# Crystals that contain hafnium: formation energy and shear modulus

Calculated with PET-OMat-S in UPET, the formation energy and shear modulus of 9 crystals that contain hafnium are collected in the table below. It remains open from calculations of this kind whether all these crystals can be made, since some exist only on paper.

```
crystal,formation energy (eV/atom),shear modulus (GPa)
ZrHf2WN4 (P2/m),-1.35,112.25
Hf2CrWN2 (P4mm),-1.14,136.70
KLiHfN2 (P-4m2),-0.96,24.21
HfNiPt2Si4 (Pm),-0.51,34.48
CaHfPt10 (P6/mmm),-0.45,69.11
Hf2MoC3 (P6_3mc),-0.14,40.67
ZrHfCu2 (Pmma),-0.14,35.14
HfSi2C3 (I-4m2),-0.08,50.14
HfSn3C4 (P-43m),0.54,61.73
```

The shear modulus ranges from 24.21 GPa for KLiHfN2 to 136.70 GPa for Hf2CrWN2. No clear link between the formation energy and the shear modulus appears among these crystals. On average, the shear modulus is 91.05 GPa for the 3 crystals that contain nitrogen and 48.55 GPa for the rest.